Computed band gap, bulk modulus and longitudinal speed of sound for crystals that contain potassium

We calculated the band gap, bulk modulus and longitudinal speed of sound of 14 crystals that contain potassium with PBEsol in VASP. The results are collected in the table.

```
crystal,structure,band gap (eV),bulk modulus (GPa),longitudinal speed of sound (km/s)
KTaS3,cubic perovskite,0.00,89,5.6
KNa2AsO4,I-42m,3.54,44,4.8
KYSe2,R-3m,1.78,39,4.2
K2NiO2,I4/mmm,0.68,32,4.3
K2HF,P4/mmm,3.89,23,4.6
K2Na2HCl3,I4/mmm,3.83,20,4.4
KCuS2,Cmcm,0.75,20,3.5
KNa3Br4,Pm-3m,3.91,19,3.3
K2IClO6,Pm,3.75,19,3.3
KNa2Bi,Heusler,0.00,18,2.9
RbKCl2,P4/mmm,4.93,18,3.5
Rb3KCl4,Pm-3m,4.90,17,3.3
K2SeBr6,Fm-3m,1.49,15,2.6
K2PdBr4,P4/mmm,1.15,12,2.4
```

No clear link between the bulk modulus and the band gap is apparent in these data. The mean band gap is 4.35 eV for the 4 crystals that contain chlorine and 1.72 eV for all others.

Measured band gaps are usually larger than those calculated with PBEsol.